Minimum direct gap, density and mean nearest-neighbour distance of crystals of four elements

Here are 15 crystals of four elements with their minimum direct gap, density and mean nearest-neighbour distance. The values come from PBEsol calculations run in GPAW. These results don't show whether each crystal can be made. Some have only been described on paper.

| crystal | minimum direct gap (eV) | density (g/cm³) | mean nearest-neighbour distance (Å) |
|---|---|---|---|
| LaAlGaSb3 (P3m1) | 0.402 | 5.0 | 2.733 |
| TiZnCu2Se4 (I-42m) | 0.569 | 5.4 | 2.398 |
| Cs4AuRhC4 (P-3m1) | 0.858 | 5.1 | 2.227 |
| NaLiY2Te4 (Cm) | 0.913 | 5.2 | 2.993 |
| Pb6Te3SeS2 (P31m) | 0.962 | 6.5 | 2.911 |
| RbMgInP2 (P-4m2) | 0.972 | 3.2 | 2.757 |
| Rb2CuAuO4 (Amm2) | 1.046 | 5.0 | 2.101 |
| Mg2InCuS4 (I-42m) | 1.135 | 3.4 | 2.361 |
| Sc2BeP2Te (P-6m2) | 1.243 | 3.4 | 2.356 |
| K4TaGaCl12 (R-3m) | 1.386 | 2.9 | 2.531 |
| Ca2TaBiO6 (Fm-3m) | 1.718 | 6.3 | 2.199 |
| NaZr2BiO6 (R3) | 3.239 | 6.3 | 2.107 |
| TiSi2SnO8 (P-4m2) | 3.633 | 2.2 | 1.664 |
| BaCaZr2O6 (Amm2) | 3.651 | 5.3 | 2.143 |
| Sr2ZrSnO6 (P4/m) | 3.891 | 5.9 | 2.169 |

NaLiY2Te4 has the largest mean nearest-neighbour distance in the table at 2.993 Å, and TiSi2SnO8 the smallest at 1.664 Å. Crystals with a larger minimum direct gap mostly have a smaller mean nearest-neighbour distance, though not in every case. K4TaGaCl12 and Cs4AuRhC4 go against this. K4TaGaCl12 has the larger minimum direct gap of the two (1.386 eV against 0.858 eV), yet its mean nearest-neighbour distance is larger: 2.531 Å against 2.227 Å.